## Data for crystals that contain platinum: mean nearest-neighbour distance and density

Calculations with PBE in the unnamed code were performed for 11 crystals that contain platinum, and the resulting mean nearest-neighbour distance and density are collected in the table below.

```
crystal        structure  mean nearest-neighbour distance (Å)  density (g/cm³)
Li2Pt3SN8           R-3m                                1.916            7.926
K2PtC2             P-3m1                                2.127            4.022
Hf2Pt3Rh3B2         P4mm                                2.219           14.252
NiCu2PtSi4            Pm                                2.363            7.421
Ni3PtSiGe3            Pm                                2.372            9.041
Mn3Fe4Pt          P4/mmm                                2.463           10.019
PtSi               P2_13                                2.464           12.162
Al4PtIr2            C2/m                                2.521            9.287
MnFe2CoNi2Pt2       C2/m                                2.614           11.855
ScTaFe3Pt3         P-4m2                                2.692           13.822
MnFePt6            Fm-3m                                2.771           17.673
```

Crystals with a larger mean nearest-neighbour distance mostly have a higher density as well. Al4PtIr2 and Hf2Pt3Rh3B2 run against this tendency. Although Al4PtIr2 has the larger mean nearest-neighbour distance (2.521 Å, compared with 2.219 Å for Hf2Pt3Rh3B2), its density of 9.287 g/cm³ is lower than the 14.252 g/cm³ of Hf2Pt3Rh3B2. In this set, the mean nearest-neighbour distance is largest for MnFePt6 and smallest for Li2Pt3SN8, with values of 2.771 Å and 1.916 Å.